## Crystals that contain arsenic: elastic constant C12, mean nearest-neighbour distance and longitudinal speed of sound

Below are 11 crystals that contain arsenic with their elastic constant C12, mean nearest-neighbour distance and longitudinal speed of sound. Each value was computed in UPET 0.3.1 at the PET-MAD-S 1.6 level.

```
crystal	C12 (GPa)	mean nearest-neighbour distance (Å)	longitudinal speed of sound (km/s)
Al7Sb6As (R3m)	34	2.6277	4.676
AlB5As2P4 (P3m1)	55	1.9688	8.594
Sr2Ag2BiAs (P-6m2)	43	2.9539	3.461
ZnAlAsS (R3m)	42	2.3613	5.521
Al4AsP3 (P-4m2)	27	2.3867	7.111
Si3As3N (P6_3/m)	52	2.0122	5.870
TiTl2As2S6 (P-3)	37	2.4430	3.273
Ga2AsP (P3m1)	45	2.3879	5.245
Ga3AlAs4 (P-4m2)	22	2.4553	4.931
GaInBiAs (P-4m2)	25	2.6343	3.502
Ca2As (I4/mmm)	17	3.0043	5.293
```

In most cases, where the elastic constant C12 is higher, the mean nearest-neighbour distance is smaller. Compare Sr2Ag2BiAs and Al4AsP3. Sr2Ag2BiAs has the higher elastic constant C12, 43 GPa against 27 GPa. Its mean nearest-neighbour distance, 2.9539 Å, is still larger than the 2.3867 Å of Al4AsP3. The same break in the trend appears for Ga2AsP and ZnAlAsS. The elastic constant C12 of Ga2AsP (45 GPa) is higher than that of ZnAlAsS (42 GPa). Even so, the mean nearest-neighbour distance of Ga2AsP (2.3879 Å) is larger than that of ZnAlAsS (2.3613 Å). Of all entries, AlB5As2P4 shows the highest elastic constant C12, 55 GPa. At the other end is Ca2As, with 17 GPa.